### Formation energy, transverse speed of sound and maximum zone-centre phonon frequency without LO shift for a set of crystals of four elements

Below are 15 crystals of four elements with their formation energy, transverse speed of sound and maximum zone-centre phonon frequency without LO shift. The values come from calculations with PET-OMat-S, run in UPET.

\begin{tabular}{lrrr}
\hline
crystal & formation energy (eV/atom) & transverse speed of sound (km/s) & max. phonon at Γ, no LO shift (cm⁻¹) \\
\hline
Zr2TiMoB8 (Pmmm) & -0.836 & 5.896 & 790 \\
ZrTiVN3 (P3m1) & -1.485 & 4.480 & 562 \\
Zr2Ti2Si5Ge3 (C2) & -0.484 & 3.926 & 358 \\
Ta2VW3C6 (Cm) & -0.211 & 3.812 & 652 \\
NbW2Si5Sn (Cm) & -0.200 & 3.790 & 393 \\
TaWCN (P4/mmm) & -0.238 & 2.818 & 555 \\
AlGa5Sb4As2 (Cm) & -0.194 & 2.474 & 332 \\
Hf2TaWN2 (P4mm) & -0.484 & 2.360 & 492 \\
TiCoRuMo (Pmmm) & -0.120 & 2.165 & 286 \\
Fe9NiPdPt (Pm) & 0.012 & 2.116 & 280 \\
MgCd2HgS4 (P3m1) & -0.706 & 1.908 & 341 \\
Hg2GeSnAs4 (I-4) & 0.020 & 1.824 & 230 \\
Cu2AgAuSn2 (I4mm) & -0.038 & 1.613 & 167 \\
YHfNbAl (Pmm2) & 0.007 & 1.343 & 267 \\
Ag2Au3Pd4Sn3 (P-3m1) & -0.259 & 0.986 & 146 \\
\hline
\end{tabular}

The largest value of the transverse speed of sound is 5.896 km/s, for Zr2TiMoB8. The smallest is 0.986 km/s, for Ag2Au3Pd4Sn3. Crystals with a higher transverse speed of sound mostly have a higher maximum zone-centre phonon frequency without LO shift. One exception is Zr2Ti2Si5Ge3. It has a higher transverse speed of sound than TaWCN (3.926 km/s against 2.818 km/s), but a lower maximum zone-centre phonon frequency without LO shift (358 cm⁻¹ against 555 cm⁻¹).